# Summary of computed band gaps for crystals that contain oxygen

We calculated the band gaps of 16 crystals that contain oxygen with r2SCAN+D3(BJ)-ATM as implemented in the unnamed code, and the values are collected in the table. Before the properties were calculated, each structure had been relaxed at the r2SCAN level. The mean atomic mass was not calculated but followed directly from the formula of each crystal. Not all of the crystals considered here are known to be accessible in practice, since some exist only on paper, and calculations of this kind do not settle the question.

\begin{tabular}{lrrr}
\hline
crystal & structure & band gap (eV) & mean atomic mass (u) \\
\hline
Zr2SiGeO8 & I-4m2 & 5.2 & 34 \\
ZrHf3O8 & Amm2 & 5.0 & 63 \\
SiO2 & rutile & 6.5 & 20 \\
YNbO4 & I4\_1/a & 4.4 & 41 \\
HfO2 & rutile & 4.5 & 70 \\
La2O3 & P-3m1 & 4.2 & 65 \\
Ba2TiRuO6 & P4/mmm & 0.0 & 52 \\
K2TaNbO6 & Cm & 2.6 & 45 \\
HfSiO4 & I4\_1md & 4.0 & 45 \\
MgAl2O4 & R3m & 5.5 & 20 \\
Lu2ScAlO6 & C2/m & 4.5 & 52 \\
MgAlGaO4 & Cm & 4.0 & 26 \\
ScNbO4 & I4\_1/a & 3.8 & 34 \\
ScZnGaO4 & R3m & 2.9 & 35 \\
YScNb2O8 & I-4 & 4.0 & 37 \\
SiGeO4 & I4\_1md & 4.0 & 27 \\
\hline
\end{tabular}

The largest band gap in the set belonged to SiO2, at 6.5 eV, while Ba2TiRuO6 had the smallest band gap, at 0.0 eV. No clear relation between the band gap and the mean atomic mass was found in this table.